## Values of transverse speed of sound, mean nearest-neighbour distance and Young's modulus for a set of crystals that contain aluminium

All values in the table come from SevenNet-0 calculations in SevenNet, and they cover the transverse speed of sound, mean nearest-neighbour distance and Young's modulus of 10 crystals that contain aluminium.

| crystal | transverse speed of sound (km/s) | mean nearest-neighbour distance (Å) | Young's modulus (GPa) |
|---|---|---|---|
| AlGa3InSb5 (Imm2) | 1.7 | 2.7173 | 40 |
| Al2Au (antifluorite) | 1.6 | 2.6259 | 51 |
| TiAl8CoCu2 (P422) | 1.7 | 2.5054 | 35 |
| Al4As3P (Amm2) | 3.3 | 2.4277 | 95 |
| Al3GaCd2S8 (C2) | 2.5 | 2.3177 | 50 |
| ScAlIn2N4 (Cmmm) | 3.5 | 2.2213 | 209 |
| Sc6AlInN8 (C2/m) | 4.8 | 2.1886 | 284 |
| SrLaTiAlO6 (F-43m) | 4.2 | 2.0831 | 250 |
| AlGa3In2N6 (P3m1) | 3.5 | 1.9888 | 185 |
| AlInO3 (R-3c) | 3.1 | 1.9668 | 161 |

There is a tendency for a higher transverse speed of sound to come with a higher Young's modulus. AlGa3InSb5 doesn't follow this. Its transverse speed of sound is higher than that of Al2Au (1.7 km/s against 1.6 km/s), yet its Young's modulus, 40 GPa, is lower than the 51 GPa of Al2Au. The 3 crystals that contain nitrogen have a mean Young's modulus of 226 GPa, and the others one of 97 GPa.